The formation energy and density of states at the Fermi level shown below were not measured but calculated, with PBEsol in the unnamed code, for 6 crystals of space group P-3m1 that contain silicon.

| crystal | formation energy (eV/atom) | DOS at the Fermi level (states/eV per atom) |
|---|---|---|
| TlIr2Si2 | -0.03 | 0.275 |
| YAl2Si2 | -0.41 | 0.320 |
| YCd2Si2 | -0.22 | 0.351 |
| YZn2Si2 | -0.31 | 0.376 |
| YTi2Si2 | -0.43 | 0.764 |
| Ti4In2SiO | -0.83 | 0.798 |

If we sort the table by formation energy, TlIr2Si2 comes out on top with -0.03 eV/atom, and Ti4In2SiO sits at the bottom with -0.83 eV/atom. As a rule of thumb for this table, a higher density of states at the Fermi level mostly comes with a lower formation energy, even if not every pair of crystals follows it. An exception can be found in YCd2Si2 and YAl2Si2. With 0.351 states/eV per atom, YCd2Si2 has a higher density of states at the Fermi level than YAl2Si2 with 0.320 states/eV per atom, yet its formation energy (-0.22 eV/atom) is higher than the formation energy of YAl2Si2 (-0.41 eV/atom).